Calculated maximum shift of a host atom and outward shift of the neighbours for germanium vacancies in crystals that contain germanium

Values of maximum shift of a host atom and outward shift of the neighbours for 11 germanium vacancies in crystals that contain germanium. They were calculated in LAMMPS with Tersoff.

```
crystal  crystal structure                                                                                       defect  max. shift of a host atom (Å)  mean outward shift of neighbours (Å)
Si5Ge3                Pmm2          Ge vacancy (site 1 of 2), +1.5% biaxial strain in the (001) plane, cell of 31 atoms                           0.23                                 0.218
SiGe                P2_1/m  Ge vacancy (next to 3 Ge and 1 Si), +2% biaxial strain in the (001) plane, cell of 63 atoms                           0.22                                 0.178
Si3Ge                 P3m1                                                                 Ge vacancy, cell of 35 atoms                           0.22                                 0.169
SiGe7                  R3m          Ge vacancy (site 3 of 3), +1.6% biaxial strain in the (111) plane, cell of 31 atoms                           0.21                                 0.183
SiGe5                I-4m2                                                   Ge vacancy (site 3 of 3), cell of 29 atoms                           0.20                                 0.152
Si3Ge5                Pmm2                                         Ge vacancy (next to 1 Ge and 3 Si), cell of 31 atoms                           0.19                                 0.164
Si2Ge                   Cm                                         Ge vacancy (next to 2 Ge and 2 Si), cell of 23 atoms                           0.18                                 0.116
SiGe2                 C2/m                                                   Ge vacancy (site 2 of 4), cell of 23 atoms                           0.14                                 0.100
Si3Ge7                 R3m                                                   Ge vacancy (site 5 of 7), cell of 29 atoms                           0.11                                 0.094
SiGe3               P2_1/m                                                   Ge vacancy (site 3 of 3), cell of 31 atoms                           0.11                                 0.087
Ge                 diamond                                                                 Ge vacancy, cell of 53 atoms                           0.11                                 0.110
```

There is a tendency here. Crystals with a larger outward shift of the neighbours usually have a larger maximum shift of a host atom. Compare the Ge vacancy in SiGe7 with the Ge vacancy in Si3Ge. The Ge vacancy in SiGe7 has the larger outward shift of the neighbours (0.183 Å against 0.169 Å), but its maximum shift of a host atom is smaller (0.21 Å against 0.22 Å).